For 16 point defects in crystals that contain silicon, the distance to the site's neighbours, change in volume per atom and density of states near the Fermi level were calculated with r2SCAN using the unnamed plane-wave code. The results are collected in the following table.

| crystal | crystal structure | defect | mean distance to neighbours (Å) | change in volume (%) | DOS within 0.4 eV of the Fermi level (states/eV per atom) |
|---|---|---|---|---|---|
| TaSi2 | P6_222 | 11.1% Hf | 2.73 | 1.043 | 0.27 |
| NiSi | P2_13 | 12.5% Al | 2.60 | 6.649 | 0.40 |
| Hf5Si3 | P6_3/mcm | 5% Zr | 3.19 | 0.261 | 0.45 |
| W3MoSi8 | P2/m | 12.5% In | 2.73 | 5.755 | 0.23 |
| Si3GeSn2C4 | P3m1 | P-doped, cell of 40 atoms | 2.44 | 2.763 | 0.09 |
| Ti2WMoSi4 | Pmm2 | 12.5% Ge, +1.5% biaxial strain in the (001) plane | 2.79 | 0.895 | 0.40 |
| Fe6Si | R-3m | Ru-doped, cell of 28 atoms | 2.52 | 1.170 | 0.59 |
| Ti3TaSi3Ge | Pmm2 | V-doped, cell of 32 atoms | 2.77 | -0.635 | 0.53 |
| Ti2NbSi2 | P4/mbm | Sc-doped, cell of 30 atoms | 2.68 | 1.198 | 0.52 |
| Ti2SiGe | C2/m | 14.3% In | 2.89 | 1.812 | 0.59 |
| TaSi4C5 | P3m1 | In-doped, cell of 70 atoms | 2.17 | 1.238 | 0.18 |
| Co2NiSi6 | I4/mmm | Cu-doped, cell of 36 atoms | 2.37 | 0.612 | 0.20 |
| WSi2 | I4/mmm | Sb-doped, cell of 48 atoms | 2.76 | 2.391 | 0.24 |
| ZrTi3Si4 | Pm | Mg-doped, cell of 32 atoms | 2.69 | 1.068 | 0.40 |
| SiSn | Cm | B-doped, cell of 32 atoms | 2.28 | -2.752 | 0.11 |
| Si2GeSnC2 | P3m1 | B-doped, cell of 36 atoms | 1.94 | 0.470 | 0.05 |

There is a general tendency for the distance to the site's neighbours to be larger in crystals with a higher density of states near the Fermi level. One departure from the trend concerns Ru-doped Fe6Si and Sb-doped WSi2. With a density of states near the Fermi level of 0.59 states/eV per atom, Ru-doped Fe6Si lies above Sb-doped WSi2 at 0.24 states/eV per atom, but its distance to the site's neighbours, 2.52 Å, is smaller than that of Sb-doped WSi2, 2.76 Å. The 3 crystals that contain carbon have a mean distance to the site's neighbours of 2.18 Å, compared with 2.69 Å for the remaining ones.